### Volume per atom and bulk modulus across a set of crystals that contain vanadium

For 7 crystals that contain vanadium, the table gives the volume per atom and bulk modulus obtained from PET-OMat-S calculations in UPET. From the formula alone follows the mean atomic mass, which is therefore not a calculated quantity.

| crystal | volume per atom (Å³) | bulk modulus (GPa) | mean atomic mass (u) |
|---|---|---|---|
| TaVTe5Se3 (P1) | 26.53 | 38 | 110.7 |
| V2CrWN2 (P4mm) | 10.53 | 280 | 61.0 |
| Ta2VO6 (P-42_1m) | 12.10 | 176 | 56.5 |
| TiVSi2 (Immm) | 13.83 | 149 | 38.7 |
| NbV4MoC6 (P-6m2) | 9.84 | 309 | 38.7 |
| Ti3VSi8 (Cm) | 14.05 | 136 | 34.9 |
| VSiC2 (P3m1) | 11.07 | 196 | 25.8 |

Among these crystals, NbV4MoC6 has the highest bulk modulus, at 309 GPa, while TaVTe5Se3 has the lowest, at 38 GPa. Here the bulk modulus and the volume per atom put the crystals in exactly opposite orders. Whether every one of these crystals can actually be made is not something these calculations can show. Some of them exist only on paper.